### Net spin moment per atom, electron affinity and ionisation energy of films with (11-20) faces

The net spin moment per atom, electron affinity and ionisation energy given below for 10 films with (11-20) faces come from calculations with PBE in VASP 6.6.1.

```json
[
  {"crystal": "KTiS2(11-20)", "crystal structure": "R-3m", "film": "5.5 Å", "net moment per atom (μB)": 0.08, "electron affinity (eV)": 3.1, "ionisation energy (eV)": 3.10},
  {"crystal": "CrAuO2(11-20)", "crystal structure": "R-3m", "film": "7.6 Å", "net moment per atom (μB)": 0.75, "electron affinity (eV)": 4.3, "ionisation energy (eV)": 4.37},
  {"crystal": "GdYSb2(11-20)", "crystal structure": "R-3m", "film": "4.4 Å", "net moment per atom (μB)": 1.75, "electron affinity (eV)": 3.8, "ionisation energy (eV)": 4.32},
  {"crystal": "MnZnTeO(11-20)", "crystal structure": "P3m1", "film": "7.8 Å", "net moment per atom (μB)": 1.25, "electron affinity (eV)": 4.0, "ionisation energy (eV)": 4.79},
  {"crystal": "NaCrSe2(11-20)", "crystal structure": "R-3m", "film": "7.6 Å", "net moment per atom (μB)": 0.75, "electron affinity (eV)": 4.1, "ionisation energy (eV)": 4.17},
  {"crystal": "MnCdS2(11-20)", "crystal structure": "R3m", "film": "4.1 Å", "net moment per atom (μB)": 1.25, "electron affinity (eV)": 4.2, "ionisation energy (eV)": 4.84},
  {"crystal": "MnCdPI(11-20)", "crystal structure": "P3m1", "film": "3.9 Å", "net moment per atom (μB)": 1.25, "electron affinity (eV)": 4.1, "ionisation energy (eV)": 4.53},
  {"crystal": "MgNiO2(11-20)", "crystal structure": "R-3m", "film": "4.5 Å", "net moment per atom (μB)": 0.33, "electron affinity (eV)": 3.8, "ionisation energy (eV)": 3.90},
  {"crystal": "MnCdTe2(11-20)", "crystal structure": "R3m", "film": "4.6 Å", "net moment per atom (μB)": 1.25, "electron affinity (eV)": 4.1, "ionisation energy (eV)": 4.78},
  {"crystal": "TiAlO3(11-20)", "crystal structure": "R-3", "film": "9.9 Å", "net moment per atom (μB)": 0.20, "electron affinity (eV)": 3.6, "ionisation energy (eV)": 3.69}
]
```

The ionisation energy tends to follow the net spin moment per atom, being higher for most crystals whose net spin moment per atom is larger. GdYSb2(11-20) and MnZnTeO(11-20) run against this tendency. Although the net spin moment per atom of GdYSb2(11-20) is larger, 1.75 μB as against 1.25 μB, its ionisation energy (4.32 eV) is lower than that of MnZnTeO(11-20) (4.79 eV). Of all the crystals listed, GdYSb2(11-20) has the largest net spin moment per atom (1.75 μB) and KTiS2(11-20) the smallest (0.08 μB). The mean net spin moment per atom is 1.25 μB among the 4 crystals that contain manganese and 0.64 μB among those that do not.